The table summarizes the minimum direct gap, electron affinity and ionisation energy computed for 17 films with (001) faces, using the PBEsol method as implemented in Quantum ESPRESSO.

\begin{tabular}{lrrrrr}
\hline
crystal & crystal structure & film & minimum direct gap (eV) & electron affinity (eV) & ionisation energy (eV) \\
\hline
YN(001) & – & 7 Å, Y at the surface & 0.23 & 3.0 & 3.22 \\
Ti3V2O10(001) & – & 7 Å, V at the surface & 0.45 & 4.8 & 5.05 \\
ZrGeSeO3(001) & – & 10 Å, Se at the surface & 0.76 & 4.5 & 4.85 \\
Hf2N2O(001) & C2/c & 4.8 Å & 0.92 & 2.2 & 2.66 \\
SiGe(001) & C2/m & 6.7 Å, H-capped & 1.50 & 3.6 & 4.98 \\
SrZnO2(001) & Pnma & 16.9 Å & 2.01 & 3.4 & 5.34 \\
GeO2(001) & P4\_12\_12 & 5.4 Å & 2.03 & 6.0 & 8.05 \\
MgGeO3(001) & Pnma & 5.0 Å & 2.45 & 3.9 & 6.21 \\
ZrTiO4(001) & P2\_1 & 10.2 Å & 2.58 & 1.5 & 4.06 \\
NaAsBrF5(001) & – & 8 Å, Br at the surface & 2.92 & 4.5 & 7.41 \\
SrMgO2(001) & Pnma & 5.4 Å & 3.04 & 2.8 & 5.52 \\
NbAlO4(001) & C2/m & 18.5 Å & 3.34 & 3.7 & 6.92 \\
NbGaO4(001) & C2/m & 12.6 Å & 3.60 & 3.6 & 6.99 \\
ScTaO4(001) & C2/m & 19.5 Å & 3.65 & 3.3 & 6.75 \\
HfO2(001) & I4\_1/amd & 7.8 Å & 3.94 & 2.1 & 5.96 \\
AlHO2(001) & Pa-3 & 4.8 Å & 4.34 & 2.5 & 6.82 \\
LiCl(001) & rock salt & 12.7 Å & 5.96 & 1.1 & 7.05 \\
\hline
\end{tabular}

As a general tendency, crystals whose ionisation energy is higher also have a larger minimum direct gap. An exception is provided by GeO2(001) and HfO2(001): GeO2(001) has the higher ionisation energy (8.05 eV against 5.96 eV), yet its minimum direct gap is smaller (2.03 eV against 3.94 eV). NaAsBrF5(001) and ScTaO4(001) do not follow the tendency either. With 7.41 eV against 6.75 eV, the ionisation energy of NaAsBrF5(001) is higher, but its minimum direct gap is smaller (2.92 eV against 3.65 eV). Similar ionisation energies are obtained for NbAlO4(001) and LiCl(001) (6.92 eV against 7.05 eV), whereas their minimum direct gaps are clearly distinct (3.34 eV against 5.96 eV).